### Effective hole mass, volume per atom and density across crystals that contain zirconium

Each row is one of 8 crystals that contain zirconium. The columns give effective hole mass, volume per atom and density. Every value was calculated with optB88-vdW, using SIESTA.

```
crystal	structure	hole mass (mₑ)	volume per atom (Å³)	density (g/cm³)
Ba2ZrTiO6	Fm-3m	1.22	13.9	6.1
ZrHfSiGeO8	I-4m2	2.61	11.6	6.0
ZrTiSiSnO8	P-1	1.90	11.1	5.2
Zr2TiSiO8	C2/m	2.00	11.2	4.8
ZrTiSe3S3	Pm	0.53	22.0	4.4
KScZr2O6	P4/mmm	1.28	13.7	4.4
ZrSnCl6	P-31m	0.74	29.9	2.9
ZrGeCl6	P-31m	0.89	28.0	2.8
```

For effective hole mass, ZrHfSiGeO8 leads with 2.61 mₑ. ZrTiSe3S3 comes last with 0.53 mₑ. The volume per atom and the effective hole mass tend to move in opposite directions. Crystals with a larger volume per atom mostly have a smaller effective hole mass. The trend fails for ZrHfSiGeO8 and ZrTiSiSnO8. By volume per atom, ZrHfSiGeO8 is ahead: 11.6 Å³ against 11.1 Å³. By effective hole mass, the result is larger for ZrHfSiGeO8: 2.61 mₑ against 1.90 mₑ. Split the table by whether the crystals contain silicon. The 3 that do average 2.17 mₑ in effective hole mass. The rest average 0.93 mₑ.

Whether each crystal can be made is not shown here. Some are purely hypothetical.